Computed lattice parameter a, density and formation energy for a set of crystals of the CsCl type

For 9 crystals of the CsCl type, the lattice parameter a, density and formation energy listed here were obtained from calculations with rSCAN, carried out in GPAW. It should be understood that the mean atomic mass follows from the formula and is not a calculated result.

```
crystal  a (Å)  density (g/cm³)  formation energy (eV/atom)  mean atomic mass (u)
AuPt     3.212            19.64                      0.1230                196.03
AuIr     3.178            20.14                      0.6701                194.59
LaHg     3.911             9.42                     −0.5612                169.75
GaIr     3.026            15.70                     −0.4650                130.97
CsBr     4.319             4.39                     −2.0743                106.41
RbBr     4.119             3.93                     −2.0255                 82.69
KBr      3.956             3.19                     −2.0004                 59.50
CuSi     2.986             5.72                      0.4304                 45.82
CoSi     2.772             6.78                     −0.2977                 43.51
```

At the upper end of the range in lattice parameter a stands CsBr, with 4.319 Å. At the lower end stands CoSi, with 2.772 Å. In general, a higher formation energy is accompanied by a smaller lattice parameter a, though the relation is not strict. The tendency does not hold for AuIr and CoSi. With a formation energy of 0.6701 eV/atom, AuIr lies above CoSi at −0.2977 eV/atom, yet the lattice parameter a of AuIr is larger, with 3.178 Å against 2.772 Å. The same irregularity appears in the comparison of AuPt with GaIr. Here the formation energy of AuPt (0.1230 eV/atom) is higher than that of GaIr (−0.4650 eV/atom), and yet the lattice parameter a of AuPt is larger, 3.212 Å against 3.026 Å. Down one group of the periodic table, with all other elements unchanged, the lattice parameter a rises steadily: KBr 3.956 Å, RbBr 4.119 Å, CsBr 4.319 Å.